The table below lists the Debye temperature and band gap of 6 crystals that contain scandium. All values were calculated with PBE in VASP.

| crystal | structure | elastic Debye temperature (K) | band gap (eV) |
|---|---|---|---|
| Sc2GaN3 | I4/mmm | 761.2 | 0.46 |
| La2YScO6 | Pm | 327.4 | 3.48 |
| Y2ScInN4 | Cm | 551.1 | 0.99 |
| Sc4AlRu3 | Im-3m | 391.4 | 0.00 |
| Sc3AlO6 | R3 | 711.0 | 4.31 |
| ScAlN2 | R3m | 602.9 | 2.99 |

For Sc3AlO6, the band gap is largest in the table, at 4.31 eV. For Sc4AlRu3, it is smallest, at 0.00 eV. From these values, no clear connection between band gap and Debye temperature can be drawn.